# Values of densities of states near the Fermi level for crystals that contain carbon

Here 15 crystals that contain carbon are listed with densities of states near the Fermi level. These values were calculated in VASP with r2SCAN+rVV10. Relaxation of the structures was done separately, with PBEsol. The mean atomic mass is not a calculated result. It follows from the formula.

```
crystal	structure	mean atomic mass (u)	DOS within 0.2 eV of the Fermi level (states/eV per atom)
Ti3CN2	I4/mmm	30.6	0.336
Cr4C3N	Pm-3m	32.3	0.342
Si6SnC	R3m	37.4	0.066
SrFeCO2	P4/mmm	37.5	0.241
NbVC2	R-3m	42.0	0.411
TiMo2CN2	P-3m1	46.6	0.464
VMoC	I-4m2	53.0	0.675
LuNi2B2C	I4/mmm	54.3	0.465
Ti3Ta2CN4	Cm	57.4	0.504
Ge3C	P6_3mc	57.5	0.151
Nb4CN2	I4/mmm	58.8	0.425
Si4Ge4PbC	R3m	62.2	0.217
VGeSnC	P3m1	63.6	0.566
Ta2Nb3CN4	Cm	70.9	0.306
Hf2CS	P6_3/mmc	100.3	0.151
```

The mean atomic mass does not follow the density of states near the Fermi level in any clear way here.